Below are 10 crystals that contain bromine. For each one, unnamed-code calculations at the r2SCAN level give the bulk modulus, band gap, mean nearest-neighbour distance and elastic constant C44 shown.

| crystal | bulk modulus (GPa) | band gap (eV) | mean nearest-neighbour distance (Å) | C44 (GPa) |
|---|---|---|---|---|
| CuBr (zinc blende) | 49.58 | 0.9 | 2.449 | 17 |
| LiCuIBr (P3m1) | 27.62 | 2.2 | 2.531 | 7 |
| LaSc2S4Br (P4/mmm) | 56.95 | 1.0 | 2.584 | 8 |
| K2SeBr6 (Fm-3m) | 15.14 | 1.9 | 2.832 | 10 |
| Ag3Br2Cl (P-3m1) | 46.96 | 1.3 | 2.838 | 12 |
| Cs2SeBr6 (Fm-3m) | 11.66 | 2.1 | 2.875 | 8 |
| AgBr (rock salt) | 45.45 | 1.3 | 2.893 | 8 |
| RbSn2AsBr2 (P-6m2) | 30.22 | 0.0 | 3.154 | 17 |
| TlBr (rock salt) | 19.42 | 2.5 | 3.342 | 3 |
| RbKBr2 (P4/mmm) | 17.96 | 4.8 | 3.493 | 6 |

- The band gap and the bulk modulus mostly move in opposite directions: where the band gap is larger, the bulk modulus is usually lower.
- The tendency breaks for LiCuIBr and K2SeBr6. With 2.2 eV against 1.9 eV, the band gap of LiCuIBr is larger, yet its bulk modulus (27.62 GPa) is higher than that of K2SeBr6 (15.14 GPa).
- The trend also fails for LaSc2S4Br and RbSn2AsBr2. Here LaSc2S4Br reaches a larger band gap than RbSn2AsBr2 does (1.0 eV and 0.0 eV), while the bulk modulus of LaSc2S4Br is higher than that of RbSn2AsBr2 (56.95 GPa and 30.22 GPa).
- The bulk modulus ranges from 11.66 GPa for Cs2SeBr6 up to 56.95 GPa for LaSc2S4Br.